### Effective electron mass, maximum zone-centre phonon frequency without LO shift, band gap and mean nearest-neighbour distance of crystals that contain fluorine

For 8 crystals that contain fluorine I computed effective electron mass, maximum zone-centre phonon frequency without LO shift, band gap and mean nearest-neighbour distance at the PBE level in GPAW. The table gives the values.

```
crystal                    electron mass (mₑ)  max. phonon at Γ, no LO shift (cm⁻¹)  band gap (eV)  mean nearest-neighbour distance (Å)
RbSnF3 (cubic perovskite)                 0.4                                   113            1.7                                2.562
SrPbF4 (R-3m)                             0.6                                   290            4.6                                2.548
CaPbF4 (R-3m)                             0.6                                   307            4.6                                2.426
BaCa2F6 (Immm)                            0.5                                   354            6.7                                2.433
Ca3ZnF8 (Cmmm)                            0.7                                   393            5.1                                2.285
Cs2NaInF6 (Fm-3m)                         0.6                                   448            5.4                                2.365
MgZnF4 (Cmmm)                             0.5                                   489            4.8                                2.030
MgZnF4 (P-42_1m)                          0.5                                   490            4.7                                2.027
```

In most cases a larger mean nearest-neighbour distance goes along with a lower maximum zone-centre phonon frequency without LO shift. This does not hold for BaCa2F6 and CaPbF4. Although BaCa2F6 has the larger mean nearest-neighbour distance (2.433 Å against 2.426 Å), its maximum zone-centre phonon frequency without LO shift of 354 cm⁻¹ is higher than that of CaPbF4, 307 cm⁻¹. The largest value of mean nearest-neighbour distance in this set, 2.562 Å, is that of RbSnF3. The smallest, 2.027 Å, is that of MgZnF4 (P-42_1m).

I keep in mind that PBE usually gives band gaps smaller than those measured.